The table covers 9 crystals that contain phosphorus. Its columns give the formation energy and mean nearest-neighbour distance, as calculated with WC in GPAW 26.7.0. The mean atomic mass comes from the formula alone, not from the calculations.

| crystal | structure | formation energy (eV/atom) | mean nearest-neighbour distance (Å) | mean atomic mass (u) |
|---|---|---|---|---|
| GaBPN | P3m1 | -0.44 | 1.78 | 31 |
| AlGaPN | I2_12_12_1 | -0.60 | 2.05 | 35 |
| MgP4 | P2_1/c | -0.34 | 2.27 | 30 |
| MgGeP2 | I-42d | -0.31 | 2.39 | 40 |
| Al3AsP2 | I-4m2 | -0.55 | 2.39 | 36 |
| Ga2In2SbP3 | Cmm2 | -0.19 | 2.47 | 73 |
| GePbP2 | I-42d | 0.11 | 2.48 | 85 |
| In4SbP3 | P-43m | -0.15 | 2.59 | 84 |
| Na3P | ReO3 type | -0.21 | 2.74 | 25 |

The lowest formation energy is found for AlGaPN, with -0.60 eV/atom. The highest is found for GePbP2, with 0.11 eV/atom. The mean nearest-neighbour distance and the formation energy tend to rise together. A larger mean nearest-neighbour distance usually goes with a higher formation energy. Compare Na3P and GePbP2. The mean nearest-neighbour distance is 2.74 Å for Na3P and 2.48 Å for GePbP2. The formation energy is -0.21 eV/atom for Na3P and 0.11 eV/atom for GePbP2. So Na3P has the larger mean nearest-neighbour distance but the lower formation energy.